Listed below are the elastic constant C44 and bulk modulus of 11 crystals of space group R-3m. None of the values is taken from experiment: each was calculated with MACE-MPA-0, with MACE 0.3.16 used for the runs.

```
crystal     C44 (GPa)  bulk modulus (GPa)
Li6ZnCd           8.7               18.18
B6Sb             77.8              172.42
LaCdPO           43.5               93.63
Y4AlN5           95.8              166.70
CaZnO2           47.5              133.78
CaLa2HfZn4       15.1               50.33
Ag2ICl            4.5               35.28
Al4Ge            17.1               47.94
Zr2Co3Ni         52.4              173.57
Co3Pd2           81.6              181.12
Co2Ni3O5         99.5              189.91
```

A tendency can be seen in the table: where the bulk modulus is higher, the elastic constant C44 is usually higher too. If Zr2Co3Ni is compared with Y4AlN5, the tendency is seen to be reversed. The bulk modulus of Zr2Co3Ni (173.57 GPa) is higher than that of Y4AlN5 (166.70 GPa), whereas its elastic constant C44 (52.4 GPa) is lower than that of Y4AlN5 (95.8 GPa).